**Computed Debye temperature, longitudinal speed of sound, volume per atom and formation energy for crystals that contain silicon**

This table holds Debye temperature, longitudinal speed of sound, volume per atom and formation energy for 10 crystals that contain silicon, all calculated in SevenNet 0.13.0 at the SevenNet-l3i5 level.

\begin{tabular}{lrrrr}
\hline
crystal & elastic Debye temperature (K) & longitudinal speed of sound (km/s) & volume per atom (Å³) & formation energy (eV/atom) \\
\hline
Pd4Pt2Si2Ge (Amm2) & 225 & 4.3 & 15.033 & -0.616 \\
Zr3Mn3Ir3Si2Ge (Imm2) & 245 & 4.6 & 14.704 & -0.527 \\
Mg4Si2GeSnO12 (P1) & 468 & 6.2 & 12.346 & -2.384 \\
WMo3Si8 (C2/m) & 510 & 6.9 & 13.628 & -0.478 \\
TaIr2MoSi2 (Pmc2\_1) & 285 & 4.8 & 14.723 & -0.711 \\
TiCo2RuSi8 (P4/mmm) & 370 & 6.3 & 14.357 & -0.394 \\
Si3Sn4C (P3m1) & 261 & 4.4 & 25.047 & 0.456 \\
MgSiN2 (P3m1) & 706 & 9.2 & 11.212 & -0.853 \\
Zn2SiGeP4 (I-4) & 367 & 5.6 & 19.971 & -0.279 \\
SnSiO3 (Cm) & 358 & 4.2 & 13.742 & -1.946 \\
\hline
\end{tabular}

The highest formation energy in the table belongs to Si3Sn4C (0.456 eV/atom), the lowest to Mg4Si2GeSnO12 (-2.384 eV/atom). Crystals with a higher formation energy mostly have a larger volume per atom as well. The tendency does not hold for WMo3Si8 and TaIr2MoSi2. Despite a higher formation energy (-0.478 eV/atom against -0.711 eV/atom), WMo3Si8 has a smaller volume per atom, 13.628 Å³ against 14.723 Å³. Comparing TiCo2RuSi8 with Pd4Pt2Si2Ge gives a further exception. With -0.394 eV/atom, the formation energy of TiCo2RuSi8 is higher than the -0.616 eV/atom of Pd4Pt2Si2Ge, but the volume per atom of TiCo2RuSi8 is smaller: 14.357 Å³ versus 15.033 Å³. Mean formation energy: -1.291 eV/atom for the 3 crystals that contain tin, -0.551 eV/atom for the rest.